**Formation energy, transverse speed of sound and Poisson's ratio in crystals of three elements**

Below are formation energy, transverse speed of sound and Poisson's ratio for 15 crystals of three elements. All values come from PET-OMat-S calculations run in UPET.

```
crystal                     formation energy (eV/atom)  transverse speed of sound (km/s)  Poisson's ratio
Y4PN3 (Pm-3m)                                   -1.475                             4.071            0.212
RbPbBr3 (cubic perovskite)                      -1.377                             1.347            0.319
ScInN2 (Amm2)                                   -0.806                             4.132            0.247
Ti3Co2Si3 (Cmcm)                                -0.774                             4.062            0.277
NaBiSe2 (Imma)                                  -0.668                             1.892            0.245
Cr5W2N7 (P-6m2)                                 -0.465                             4.067            0.251
CsFeTe2 (C2/c)                                  -0.451                             0.908            0.322
Ga6PN5 (P31m)                                   -0.397                             4.093            0.233
Cd4TeS3 (Pm-3m)                                 -0.378                             2.200            0.293
ZrCoH2 (Cmmm)                                   -0.309                             3.075            0.307
Al3Sb2As (Cm)                                   -0.235                             2.791            0.258
NiPdGe4 (R-3m)                                  -0.182                             1.851            0.377
Al2Cu5Ag (R-3m)                                 -0.119                             2.022            0.386
Cu3AgPt2 (P3m1)                                 -0.072                             2.116            0.336
Fe2CoPd (P2/m)                                   0.061                             2.533            0.339
```

Fe2CoPd and Y4PN3 mark the two ends of the range in formation energy, with 0.061 eV/atom and -1.475 eV/atom. For most crystals, the higher the Poisson's ratio, the higher the formation energy. RbPbBr3 and Ga6PN5 go against this. RbPbBr3 has the higher Poisson's ratio (0.319 against 0.233), yet its formation energy, -1.377 eV/atom, is lower than that of Ga6PN5, -0.397 eV/atom. With Poisson's ratios of 0.319 and 0.322, RbPbBr3 and CsFeTe2 are close in Poisson's ratio. Their formation energies, -1.377 eV/atom and -0.451 eV/atom, differ clearly.